We calculated the densities of states near the Fermi level of 11 crystals that contain scandium with HSE06, using the unnamed plane-wave code, and the results are collected in the following table. All structures used here were relaxed beforehand with r2SCAN. Unlike the other columns, the mean atomic mass is determined by the formula alone and is not a result of the calculations.

| crystal | structure | mean atomic mass (u) | DOS within 0.2 eV of the Fermi level (states/eV per atom) |
|---|---|---|---|
| Sc3O | P6_322 | 37.7 | 0.72 |
| Sc2TiN3 | P-3m1 | 30.0 | 0.17 |
| Ba2ScTiO6 | Fm-3m | 46.3 | 0.51 |
| Ba2ScHfO6 | Fm-3m | 59.4 | 0.52 |
| Ba2ScZrO6 | Fm-3m | 50.7 | 0.50 |
| ScPd2Sn | Heusler | 94.1 | 0.36 |
| Sc2ZrN3 | P-3m1 | 37.2 | 0.14 |
| ScAs | rock salt | 59.9 | 0.08 |
| Sc2HfN3 | P-3m1 | 51.7 | 0.15 |
| Ba2ScSnO6 | Fm-3m | 53.4 | 0.62 |
| Sc2Si | P-62m | 39.3 | 0.78 |

No clear relation between the mean atomic mass and the density of states near the Fermi level is apparent in these data. Averaged over the 3 crystals that contain nitrogen, the density of states near the Fermi level is 0.15 states/eV per atom, and over the others 0.51 states/eV per atom. The series Ba2ScTiO6 0.51 states/eV per atom, Ba2ScZrO6 0.50 states/eV per atom, Ba2ScHfO6 0.52 states/eV per atom shows no monotonic trend in the density of states near the Fermi level down the group. The density of states near the Fermi level ranges from 0.08 states/eV per atom for ScAs to 0.78 states/eV per atom for Sc2Si.